**Computed effective electron mass and formation energy, crystals that contain lead**

The table lists effective electron mass and formation energy for 14 crystals that contain lead, calculated with PBEsol in the unnamed code. The atomic mass column is taken from the formula and was not calculated.

```
crystal      structure  electron mass (mₑ)  mean atomic mass (u)  formation energy (eV/atom)
KTlPb2I6        P4/mmm               0.161                 141.9                       -0.83
CdPb2SeS2        P-3m1               0.250                 111.7                       -0.53
Sr2ZrPbO6         Amm2               0.274                  57.0                       -2.50
HfSnPb2O6       P4/mmm               0.278                  80.8                       -1.99
Cd4PbS5           C2/m               0.279                  81.7                       -0.56
Ba2ZrPbO6         I4/m               0.371                  66.9                       -2.59
BaHf2PbO6         I4mm               0.417                  79.8                       -2.99
LaNbPb2S2O4       Pmm2               0.417                  77.4                       -1.63
In2Pb3O6        I4/mmm               0.462                  86.1                       -1.15
Ba2Ti3PbO9      P4/mmm               0.608                  51.3                       -2.94
CsRbPb2Br6      Pmn2_1               0.612                 111.2                       -1.41
Ti2Pb3O7        I4/mmm               0.659                  69.1                       -2.13
Ti2SnPb3O9      P4/mmm               0.690                  65.3                       -2.04
BaCaWPbO6          I-4               0.786                  66.4                       -2.46
```

- Of all entries, CdPb2SeS2 has the highest formation energy at -0.53 eV/atom, while BaHf2PbO6 has the lowest at -2.99 eV/atom.
- Where the formation energy is higher, the mean atomic mass is higher in most cases.
- Not every pair follows this. For Ti2SnPb3O9 the formation energy is -2.04 eV/atom, for BaHf2PbO6 it is -2.99 eV/atom, yet the mean atomic mass of Ti2SnPb3O9, at 65.3 u, is lower than the 79.8 u of BaHf2PbO6.
- Averaged over the 10 crystals that contain oxygen, the formation energy is -2.24 eV/atom, against -0.83 eV/atom for the remaining ones.